# Calculated band gaps of crystals that contain silicon

Values of band gaps are given for 7 crystals that contain silicon. They were obtained from SCAN0 calculations run in VASP 6.6.1. Structures: relaxed with HSE06 prior to these calculations. The mean atomic mass is fixed by the formula and does not depend on the calculations.

| crystal | structure | band gap (eV) | mean atomic mass (u) |
|---|---|---|---|
| Ca2SiSnP4 | I-4 | 3.0 | 44 |
| SiC | P3m1 | 3.6 | 20 |
| SiSnPb2P4 | I-4 | 1.1 | 86 |
| Cd2SiSnP4 | I-4 | 2.8 | 62 |
| MgCuAgSiSe4 | I-4 | 2.7 | 67 |
| CuAgHgSiSe4 | I-4 | 1.6 | 89 |
| ZnCuAgSiSe4 | I-4 | 2.3 | 73 |

No crystal in the table exceeds SiC in band gap (3.6 eV), and none falls below SiSnPb2P4 (1.1 eV). Crystals with a higher mean atomic mass tend to have a smaller band gap. A deviation: CuAgHgSiSe4 has mean atomic mass 89 u and band gap 1.6 eV, while SiSnPb2P4 has mean atomic mass 86 u and band gap 1.1 eV. Although the mean atomic mass of CuAgHgSiSe4 is higher, its band gap is larger.